Calculated maximum shift of a host atom, outward shift of the neighbours and defect formation energy of germanium vacancies

Calculations with SevenNet-l3i5 in SevenNet were carried out for 16 germanium vacancies, and the resulting maximum shift of a host atom, outward shift of the neighbours and defect formation energy are collected below.

```
crystal	crystal structure	defect	max. shift of a host atom (Å)	mean outward shift of neighbours (Å)	defect formation energy (eV)
Ge3Pb	P-4m2	Ge vacancy (next to 2 Ge and 2 Pb), cell of 31 atoms	0.586	-0.39	0.5
SiGe3N4O2	P1	Ge vacancy (site 3 of 3), cell of 29 atoms	0.256	-0.02	9.7
Pt6SiGe2	P-62m	Ge vacancy, cell of 26 atoms	0.321	0.00	1.6
Si3Ge	P3m1	Ge vacancy (site 1 of 3), cell of 47 atoms	0.301	-0.30	2.5
Si7Ge5	Cm	Ge vacancy (site 2 of 5), cell of 35 atoms	0.431	-0.34	2.6
Si3GeO8	P2/m	Ge vacancy, cell of 47 atoms	0.121	0.07	10.3
Si4Ge5Sn	R3m	Ge vacancy (site 4 of 5), cell of 29 atoms	2.099	-0.61	2.2
SiGe7	R3m	Ge vacancy (site 1 of 3), +1.6% biaxial strain in the (111) plane, cell of 31 atoms	0.369	-0.35	1.7
Si5Ge6Sn	Pm	Ge vacancy (site 1 of 6), cell of 23 atoms	0.425	-0.27	2.5
Ge15Sn	P3m1	Ge vacancy (site 3 of 15), cell of 47 atoms	0.593	-0.40	1.6
Si4Ge6SnPb	Pm	Ge vacancy (site 6 of 6), cell of 23 atoms	0.393	-0.30	1.7
SiGe3	P-6m2	Ge vacancy (site 1 of 3), cell of 31 atoms	0.380	-0.36	1.5
Mg8SiGe3	Pm-3m	Ge vacancy, cell of 23 atoms	0.060	-0.06	2.0
Si2GeO6	C2	Ge vacancy, cell of 35 atoms	0.102	-0.01	12.1
Ge3N4	I-43d	Ge vacancy, cell of 27 atoms	0.062	0.05	8.2
GeTe	R3m	Ge vacancy, cell of 31 atoms	0.118	0.04	0.1
```

Crystals with a larger outward shift of the neighbours tend to have a smaller maximum shift of a host atom, though not without exceptions. One departure from this is found for the Ge vacancy in Si3GeO8 compared with the Ge vacancy in Mg8SiGe3. The outward shift of the neighbours is larger for the Ge vacancy in Si3GeO8 (0.07 Å against -0.06 Å), but the maximum shift of a host atom is larger (0.121 Å against 0.060 Å). At the ends of the range of the outward shift of the neighbours stand the Ge vacancy in Si3GeO8 (0.07 Å) and the Ge vacancy in Si4Ge5Sn (-0.61 Å). The energies listed are for neutral defects, with the pure elements as the source and sink of atoms.